For 7 crystals of space group I4_1/a, the band gaps were calculated with PBE0@PBE using GPAW. The results are tabulated below. All structures were taken from prior relaxations with r2SCAN. Unlike the other columns, the mean atomic mass came from the formula rather than from the calculations.

```
crystal  mean atomic mass (u)  band gap (eV)
Li4HN                       7          3.751
NaIO4                      36          4.875
HfGeO4                     53          7.027
ZrHfO4                     56          7.008
SrWO4                      56          6.961
AgReO4                     60          4.526
WPbO4                      76          5.196
```

The band gap was largest for HfGeO4, with 7.027 eV, and smallest for Li4HN, with 3.751 eV. The band gap and the mean atomic mass showed no evident connection across these crystals.